## Table of volume per atom and shear modulus for crystals of space group P6_3/mmc

Listed here are 14 crystals of space group P6_3/mmc and their volume per atom and shear modulus, each value calculated by GPAW with PBEsol.

```
crystal  volume per atom (Å³)  shear modulus (GPa)
C                        5.62               533.27
HfC                     14.60                74.05
Li3P                    14.64                34.74
ZrC                     14.98                64.07
Li3As                   15.99                30.82
NaLiS                   17.47                22.85
NaLiS2                  19.14                 9.17
Li3Sb                   19.41                24.99
Si                      20.10                60.06
KLiS                    22.24                20.96
NaAuTe                  26.07                13.43
Na3Sb                   28.79                12.86
Na3Bi                   30.51                11.14
RbCl                    43.09                 3.29
```

C has the highest shear modulus at 533.27 GPa. RbCl has the lowest shear modulus at 3.29 GPa. On the whole, shear modulus runs against volume per atom: the larger the volume per atom, the lower the shear modulus, with exceptions. Compare Si and NaLiS. Si has a larger volume per atom (20.10 Å³ vs 17.47 Å³), but its shear modulus is higher: 60.06 GPa vs 22.85 GPa. The same holds for KLiS and NaLiS2, with 22.24 Å³ and 19.14 Å³ for volume per atom, and 20.96 GPa and 9.17 GPa for shear modulus. So KLiS combines the larger volume per atom with the higher shear modulus.